Calculated maximum shift of a host atom and outward shift of the neighbours of point defects in crystals that contain antimony

Below are maximum shift of a host atom and outward shift of the neighbours of 7 point defects in crystals that contain antimony, all computed with PET-OMat-S using UPET 0.3.1.

| crystal | crystal structure | defect | max. shift of a host atom (Å) | mean outward shift of neighbours (Å) |
|---|---|---|---|---|
| In2Ni6BiSb | Pmm2 | In vacancy (site 1 of 2), cell of 29 atoms | 0.684 | 0.11 |
| Al6Sb3AsP2 | Pmm2 | Al vacancy (site 6 of 6), cell of 47 atoms | 0.462 | -0.23 |
| BiSb3Te4Se2 | – | Te vacancy (site 1 of 4), sheet, cell of 19 atoms | 0.285 | -0.07 |
| Hf2AgSb3 | P-4m2 | Ag-on-Hf antisite, cell of 24 atoms | 0.225 | 0.02 |
| Al3Sb2As | Imm2 | Al-on-Sb antisite, −1% biaxial strain in the (001) plane, cell of 30 atoms | 0.190 | -0.08 |
| Al3Ga2Sb4As | R3m | As-on-Al antisite (site 2 of 3), cell of 30 atoms | 0.155 | 0.11 |
| Al2GaSb2As | Pm | Al-on-Ga antisite (next to 3 As and 1 Sb), cell of 24 atoms | 0.013 | -0.01 |

In this set, the maximum shift of a host atom does not follow the outward shift of the neighbours in any clear way.